Calculated values of the band gaps for 12 crystals that contain indium are collected in the table. The calculations used G0W0@PBE in VASP 6.6.1. Before these calculations, the structures had been relaxed with another method, r2SCAN. The mean atomic mass is not a result of the calculations. It follows directly from the formula.

| crystal | structure | mean atomic mass (u) | band gap (eV) |
|---|---|---|---|
| YScIn2N4 | Cm | 52.44 | 1.7 |
| AlInO3 | R3c | 37.96 | 4.1 |
| AlIn3P4 | Cm | 61.92 | 1.7 |
| Y2ScInN4 | P4mm | 49.20 | 1.0 |
| YInN2 | P3m1 | 57.94 | 1.8 |
| Sc2GaInSe6 | R3 | 74.83 | 1.5 |
| AlInO3 | I4/mcm | 37.96 | 1.9 |
| AlGaInAs3 | P3m1 | 72.72 | 0.8 |
| Al2InSb2As | Cm | 81.20 | 1.2 |
| Al2GaInN4 | Pm | 36.82 | 2.8 |
| Al3InP4 | P-4m2 | 39.96 | 2.2 |
| AlGaIn2P4 | Cm | 56.28 | 2.0 |

For the band gap, the extremes are AlInO3 (R3c) at 4.1 eV and AlGaInAs3 at 0.8 eV. On the whole, the mean atomic mass is lower where the band gap is larger. The tendency does not hold for AlIn3P4 and Y2ScInN4: AlIn3P4 has the larger band gap, 1.7 eV against 1.0 eV, but a higher mean atomic mass, 61.92 u against 49.20 u.